Here we summarize PBEsol calculations in VASP of the minimum optical phonon frequency and electronic permittivity for 7 crystals that contain oxygen.

| crystal | min. optical phonon at Γ (cm⁻¹) | electronic relative permittivity |
|---|---|---|
| Li2CO3 (C2/c) | 91 | 2.45 |
| ScNbO4 (P-4m2) | -140 | 6.86 |
| SnO2 (I4_1/amd) | 144 | 4.18 |
| Rb3VO8 (I-42m) | 38 | 3.00 |
| KTlO (C2/m) | 51 | 5.19 |
| LiAlO2 (P6_3/mmc) | -240 | 3.06 |
| ScAlO3 (R3m) | 206 | 4.10 |

Sorting the crystals by electronic permittivity does not put them in any recognizable order of minimum optical phonon frequency.

If you see a negative phonon frequency in this table, read it as an imaginary frequency. It means the structure would not stay in this form.